## How crystals that contain tin differ in densities of states near the Fermi level

For 10 crystals that contain tin, the densities of states near the Fermi level shown below come from calculations with LDA, run in PySCF 2.15.1. Before these calculations, the crystal structures had been relaxed with PBE. The column for mean atomic mass is the exception here: it is read off the formula, not computed.

| crystal | DOS within 0.2 eV of the Fermi level (states/eV per atom) | mean atomic mass (u) |
|---|---|---|
| CdSnTe2 (R-3m) | 0.3 | 121.6 |
| SnSb (P4/mmm) | 0.6 | 120.2 |
| SiSn2Pb (P3m1) | 0.2 | 118.2 |
| SiSn2C (P3m1) | 0.2 | 69.4 |
| SiSn (P3m1) | 0.2 | 73.4 |
| LaGeSn (I-4m2) | 0.4 | 110.1 |
| SnGeSiC (P3m1) | 0.1 | 57.9 |
| SiSn (rock salt) | 0.5 | 73.4 |
| SnC (P3m1) | 0.1 | 65.4 |
| SnP (rock salt) | 0.3 | 74.8 |

- As a rule, density of states near the Fermi level and mean atomic mass rise together in this table.
- Not every pair fits. With a density of states near the Fermi level of 0.5 states/eV per atom, SiSn (rock salt) is ahead of SiSn2Pb at 0.2 states/eV per atom, but its mean atomic mass of 73.4 u is lower than the 118.2 u of SiSn2Pb.
- The 3 crystals that contain carbon have a mean density of states near the Fermi level of 0.1 states/eV per atom, the others one of 0.4 states/eV per atom.